**Crystals of the NiAs type that contain sulfur: lattice parameter a, density and formation energy**

The table below lists the lattice parameter a, density and formation energy of 7 crystals of the NiAs type that contain sulfur, as calculated with SevenNet-0 in SevenNet 0.13.0.

| crystal | a (Å) | density (g/cm³) | formation energy (eV/atom) |
|---|---|---|---|
| TaS | 3.250 | 11.454 | −0.7309 |
| NbS | 3.306 | 6.540 | −0.8979 |
| CoS | 3.342 | 6.041 | −0.3100 |
| NiS | 3.433 | 5.677 | −0.2681 |
| SbS | 3.684 | 5.588 | 0.0454 |
| VS | 3.162 | 5.184 | −0.8686 |
| TiS | 3.273 | 4.450 | −1.4427 |

A larger lattice parameter a is usually accompanied by a higher formation energy in this table. Not every crystal fits. NbS has a larger lattice parameter a than TaS (3.306 Å against 3.250 Å), but a lower formation energy (−0.8979 eV/atom against −0.7309 eV/atom). Among the crystals in the table, SbS has the largest lattice parameter a, at 3.684 Å, while VS has the smallest, at 3.162 Å.